# Crystals that contain indium: density, maximum zone-centre phonon frequency without LO shift and shear modulus

We look at 11 crystals that contain indium. The table gives their density, maximum zone-centre phonon frequency without LO shift and shear modulus. The values were calculated in UPET 0.3.1 with PET-OMat-S+D3(BJ).

```
crystal,density (g/cm³),"max. phonon at Γ, no LO shift (cm⁻¹)",shear modulus (GPa)
ScInN2 (C2/m),6.510,591.45,113.1
Sc3In2N5 (R-3m),6.107,640.93,114.4
InS (C2/m),5.433,286.76,16.4
In2GeTe (I-42d),5.428,236.48,18.4
InSbS (C2/m),5.298,268.68,12.2
GaIn4Sb2P3 (Cm),5.183,333.31,26.3
Ga2In2Se3S (Cm),5.077,286.25,16.8
InAlSb2 (R3m),5.002,306.82,20.0
Sc6AlInN8 (C2/m),4.899,649.28,144.6
InP (wurtzite),4.736,327.93,31.1
GaInS2 (P-3m1),4.322,321.90,18.8
```

- As a rule, the shear modulus is higher in the crystals whose maximum zone-centre phonon frequency without LO shift is higher. The rule is not strict.
- InS has a higher maximum zone-centre phonon frequency without LO shift than In2GeTe (286.76 cm⁻¹ against 236.48 cm⁻¹). Yet its shear modulus is lower: 16.4 GPa against 18.4 GPa.
- Split the table in two. The 3 crystals that contain scandium have a mean shear modulus of 124.0 GPa. The rest have 20.0 GPa.
- The shear modulus ranges from 12.2 GPa for InSbS to 144.6 GPa for Sc6AlInN8.